Calculated values of minimum direct gap, ionisation energy and electron affinity for 8 films that contain arsenic are given below. All runs used LDA in CP2K. Before these runs, the structures had been relaxed using r2SCAN.

```
crystal,crystal structure,film,minimum direct gap (eV),ionisation energy (eV),electron affinity (eV)
Ga3In2SbAs4(11-20),R3m,6.3 Å,0.54,5.033,4.7
ZnAsS(010),Pnma,7.4 Å,0.33,4.789,4.5
In3SbAsP(010),Cm,8.7 Å,0.89,5.018,4.1
Al5SbAs3P(010),Cm,6.1 Å,0.41,5.303,5.1
Al3Ga2As5(11-20),R3m,8.0 Å,1.49,5.271,4.2
FeAsSe(010),P2_1/c,5.8 Å,0.21,4.808,4.7
In5AsP3N(010),Imm2,8.2 Å,0.26,5.083,4.8
Al4As3P(010),Cm,4.0 Å,2.21,5.838,3.8
```

- The minimum direct gap was largest for Al4As3P(010) (2.21 eV) and smallest for FeAsSe(010) (0.21 eV).
- The table showed a tendency for the electron affinity to be smaller in crystals whose minimum direct gap was larger.
- Al5SbAs3P(010) and FeAsSe(010) were one exception. Although Al5SbAs3P(010) had the larger minimum direct gap (0.41 eV, against 0.21 eV for FeAsSe(010)), its electron affinity of 5.1 eV was larger than the 4.7 eV of FeAsSe(010).